Using PET-OMat-S as implemented in UPET, the isotopically pure lattice thermal conductivity at 300 K, density and lattice parameter a were computed for 15 crystals of space group P3m1 that contain tellurium. The table summarizes these values.

```
crystal      lattice thermal conductivity at 300 K, single isotopes (W/(m K))  density (g/cm³)   a (Å)
Cd3HgTe2Se2                                                              1.20             5.95  4.5499
Cd5HgTe4Se2                                                              1.56             5.77  4.5949
Zn2Cd2Te3Se                                                              1.68             5.41  4.4438
MgCdHgTe3                                                                2.00             5.55  4.6750
BeCd5Te4Se2                                                              2.45             5.39  4.4631
Cd3Te2S                                                                  2.99             5.27  4.5216
ZnCd5Te4Se2                                                              3.10             5.43  4.5297
MgCd5Te4Se2                                                              3.23             5.13  4.5737
ZnCd3Te4                                                                 3.35             5.47  4.5966
ZnCd5Te6                                                                 3.69             5.47  4.6310
MgCd3Te2Se2                                                              4.12             4.95  4.5129
ZnCd3Te2Se2                                                              4.74             5.40  4.4546
Zn3Te2S                                                                  5.16             5.08  4.2112
MgZnTe2                                                                  7.88             4.46  4.4769
MgZn3Te4                                                                 9.43             4.93  4.4215
```

A higher isotopically pure lattice thermal conductivity at 300 K usually goes together with a lower density in this table. The comparison of ZnCd5Te6 with BeCd5Te4Se2 runs against this pattern. Although ZnCd5Te6 has a higher isotopically pure lattice thermal conductivity at 300 K (3.69 W/(m K) versus 2.45 W/(m K)), its density of 5.47 g/cm³ is higher than that of BeCd5Te4Se2 (5.39 g/cm³). The highest isotopically pure lattice thermal conductivity at 300 K in the table belongs to MgZn3Te4 (9.43 W/(m K)), while Cd3HgTe2Se2 has the lowest (1.20 W/(m K)). If the table is divided into the 12 crystals that contain cadmium and the others, the mean isotopically pure lattice thermal conductivity at 300 K of the two groups is 2.84 W/(m K) and 7.49 W/(m K) respectively.